### Calculated work function and density of states near the Fermi level of films with (100) faces

Below are 10 films with (100) faces with their work function and density of states near the Fermi level, all calculated with PBE using SIESTA 5.4.2. Before these calculations, the crystal structures were relaxed with PBEsol.

| crystal | crystal structure | film | work function (eV) | DOS within 0.2 eV of the Fermi level (states/eV per atom) |
|---|---|---|---|---|
| TiSe(100) | Pnma | 9.6 Å | 4.540 | 0.768 |
| TiMo5(100) | P2/m | 8.2 Å | 3.324 | 0.931 |
| ScAu2(100) | I4/mmm | 7.0 Å | 3.476 | 0.502 |
| HfTi3(100) | Imm2 | 4.5 Å | 2.688 | 1.730 |
| In2Hg(100) | I4/mmm | 5.1 Å | 3.636 | 0.398 |
| WMo(100) | Cmmm | 9.4 Å | 3.378 | 0.976 |
| ZrTiSi2(100) | Pmn2_1 | 5.5 Å | 3.599 | 0.538 |
| Zr2N(100) | rutile | 8.1 Å | 2.499 | 1.011 |
| Co2PtIr(100) | I-4m2 | 5.5 Å | 4.730 | 1.726 |
| RuP(100) | Pnma | 5.5 Å | 4.820 | 1.076 |

No clear link between work function and density of states near the Fermi level appears in these data. A near-equal work function (4.730 eV against 4.820 eV) does not give Co2PtIr(100) and RuP(100) a similar density of states near the Fermi level. It is 1.726 states/eV per atom for Co2PtIr(100) and 1.076 states/eV per atom for RuP(100). The largest work function belongs to RuP(100), at 4.820 eV, and the smallest work function to Zr2N(100), at 2.499 eV.